The shear modulus and mean nearest-neighbour distance in this table belong to 9 crystals that contain tin and result from calculations with MACE-MPA-0 in MACE 0.3.16. Unlike the other columns, the mean atomic mass comes from the chemical formula, not from a calculation.

```
crystal,structure,shear modulus (GPa),mean nearest-neighbour distance (Å),mean atomic mass (u)
Sn2BiSb3Te8,Pm,9,3.045,130.89
CrSn2,P6_422,11,2.971,96.47
ScSn3As4,Pm-3m,35,2.858,87.60
SnPbCl4,R-3m,10,3.029,77.95
Li8Cd4Pd3Sn,Pm-3m,13,2.735,58.95
ScSn3N4,Pm-3m,45,2.409,57.14
Si5Ge2Sn,Pm,37,2.408,50.55
GaSnBO4,Pnma,39,1.661,37.61
Li8SiSnO8,Amm2,47,1.879,18.35
```

The shear modulus ranges from 9 GPa for Sn2BiSb3Te8 up to 47 GPa for Li8SiSnO8. The shear modulus and the mean nearest-neighbour distance mostly move in opposite directions: where the shear modulus is higher, the mean nearest-neighbour distance is usually smaller. ScSn3As4 does not fit this tendency: its shear modulus is higher than that of Li8Cd4Pd3Sn (35 GPa against 13 GPa), yet its mean nearest-neighbour distance is larger, 2.858 Å against 2.735 Å.